14 crystals of four elements, each with its Poisson's ratio and density. The numbers come from my PET-OMAD-S calculations in UPET.

<table>
<tr><th>crystal</th><th>Poisson's ratio</th><th>density (g/cm³)</th></tr>
<tr><td>HfNbSiGe (Pmm2)</td><td>0.371</td><td>9.111</td></tr>
<tr><td>InB2Bi2As (Cm)</td><td>0.296</td><td>7.923</td></tr>
<tr><td>Pd2TeSe2S (P2_1)</td><td>0.267</td><td>6.434</td></tr>
<tr><td>YSc4InN6 (C2/m)</td><td>0.229</td><td>5.432</td></tr>
<tr><td>Ga6Sb3AsP2 (Pmm2)</td><td>0.267</td><td>5.200</td></tr>
<tr><td>MgZn8CdSe10 (Pm)</td><td>0.319</td><td>5.172</td></tr>
<tr><td>SrCaCu4Si4 (Cmmm)</td><td>0.223</td><td>5.038</td></tr>
<tr><td>Al4GaIn2N7 (Imm2)</td><td>0.288</td><td>5.035</td></tr>
<tr><td>ScAl2InN4 (P3m1)</td><td>0.324</td><td>4.445</td></tr>
<tr><td>Al2Ga4P3N3 (P3m1)</td><td>0.289</td><td>4.289</td></tr>
<tr><td>MgScSe2I (I-4m2)</td><td>0.348</td><td>4.077</td></tr>
<tr><td>AlGaPN (P222_1)</td><td>0.271</td><td>3.901</td></tr>
<tr><td>ZnAl4As4S (R3m)</td><td>0.278</td><td>3.774</td></tr>
<tr><td>Mg6SiTe2C (Fm-3m)</td><td>0.296</td><td>3.493</td></tr>
</table>

The density does not track the Poisson's ratio here, as far as I can see. I split the table: 5 crystals contain aluminium, with a mean density of 4.289 g/cm³. The rest have a mean of 5.764 g/cm³. Of all entries, HfNbSiGe has the highest density (9.111 g/cm³) and Mg6SiTe2C the lowest (3.493 g/cm³).